This table lists the outward shift of the neighbours, maximum shift of a host atom, gap between filled and empty levels and defect formation energy of 8 hafnium vacancies. All values were calculated with r2SCAN+D3(BJ) in VASP.

| crystal | crystal structure | defect | mean outward shift of neighbours (Å) | max. shift of a host atom (Å) | gap between filled and empty levels (eV) | defect formation energy (eV) |
|---|---|---|---|---|---|---|
| HfPtSe2S2 | Pm | Hf vacancy, cell of 23 atoms | 0.0 | 0.33 | 0.00 | 8.19 |
| HfPtS4 | C2/m | Hf vacancy, cell of 35 atoms | -0.4 | 0.77 | 0.62 | 7.82 |
| ZrHf3SeS7 | Cm | Hf vacancy (site 3 of 3), cell of 23 atoms | 0.0 | 0.91 | 1.07 | 7.64 |
| HfSnS4 | P3m1 | Hf vacancy, cell of 23 atoms | 0.1 | 0.98 | 1.52 | 7.53 |
| HfSe2 | CdI2 type | Hf vacancy, cell of 26 atoms | 0.1 | 1.03 | 0.88 | 7.23 |
| Hf2Se3S | P3m1 | Hf vacancy (next to 3 S and 3 Se), cell of 23 atoms | 0.2 | 1.17 | 0.87 | 7.12 |
| HfTiS4 | P-3m1 | Hf vacancy, cell of 23 atoms | 0.2 | 1.28 | 0.78 | 8.09 |
| HfSeS | Cm | Hf vacancy (next to 3 S and 3 Se), cell of 26 atoms | -0.3 | 1.98 | 1.36 | 7.12 |

Now compare defect formation energy and gap between filled and empty levels. Crystals with a higher defect formation energy mostly have a smaller gap between filled and empty levels. This is a tendency, not a strict rule. The trend does not hold for every pair. Compare the Hf vacancy in HfSnS4 with the Hf vacancy in Hf2Se3S. The defect formation energy of the Hf vacancy in HfSnS4 is 7.53 eV, that of the Hf vacancy in Hf2Se3S is 7.12 eV. But the gap between filled and empty levels of the Hf vacancy in HfSnS4 is larger, at 1.52 eV against 0.87 eV. For the Hf vacancy in HfSnS4 the gap between filled and empty levels is 1.52 eV. No crystal in the table goes above that. For the Hf vacancy in HfPtSe2S2 it is 0.00 eV, and none goes below.